Listed below are 9 crystals of space group R32 with their elastic constant C13, Poisson's ratio, volume per atom and Debye temperature, as obtained from SevenNet-0 calculations in SevenNet 0.13.0.

\begin{tabular}{lrrrr}
\hline
crystal & C13 (GPa) & Poisson's ratio & volume per atom (Å³) & elastic Debye temperature (K) \\
\hline
RbZn2BBr2O3 & 15.26 & 0.3233 & 24.6 & 209.4 \\
Ba3Cd3SiGe2 & 25.17 & 0.3393 & 31.4 & 175.6 \\
LuYO3 & 99.93 & 0.3114 & 14.3 & 407.1 \\
YInO3 & 100.68 & 0.3298 & 14.2 & 421.3 \\
ZnSnO3 & 102.48 & 0.3788 & 11.9 & 367.8 \\
YAlO3 & 111.57 & 0.3073 & 11.7 & 582.9 \\
AlInO3 & 111.58 & 0.3172 & 10.9 & 540.2 \\
Co5Pd & 125.40 & 0.3760 & 11.8 & 333.2 \\
Co2Ru3Mo3 & 233.26 & 0.3867 & 13.8 & 342.9 \\
\hline
\end{tabular}

The volume per atom ranges from 10.9 Å³ for AlInO3 to 31.4 Å³ for Ba3Cd3SiGe2. For most crystals in the table, a higher elastic constant C13 is accompanied by a smaller volume per atom. One deviation is found for Co2Ru3Mo3 and YAlO3. The elastic constant C13 is 233.26 GPa for Co2Ru3Mo3 and 111.57 GPa for YAlO3, while the volume per atom is 13.8 Å³ and 11.7 Å³, so the volume per atom of Co2Ru3Mo3 is larger despite its higher elastic constant C13.